The following table summarizes the band gaps of 9 crystals of space group I-42m that contain germanium, as calculated with VASP 6.6.1 at the HSE06 level. The crystal structures had been relaxed beforehand with r2SCAN. The mean atomic mass is included for reference and is derived from the chemical formula rather than from the calculations.

```
crystal     band gap (eV)  mean atomic mass (u)
MgAu2GeSe4            0.2                 100.8
CaCu2GeTe4            1.4                  93.8
ZnCu2GeS4             1.7                  49.2
CdAu2GeTe4            0.0                 136.2
BeAg2GeS4             1.9                  53.2
MgAg2GeSe4            1.2                  78.6
Ag2HgGeSe4            0.5                 100.6
CdAg2GeTe4            0.5                 113.9
Si7Ge                 1.1                  33.7
```

On the whole, crystals with a larger band gap are found to have a lower mean atomic mass. An exception is found for CaCu2GeTe4 and Si7Ge. The band gap of CaCu2GeTe4 is larger (1.4 eV against 1.1 eV), yet its mean atomic mass is higher (93.8 u against 33.7 u). The band gap ranges from 0.0 eV for CdAu2GeTe4 to 1.9 eV for BeAg2GeS4.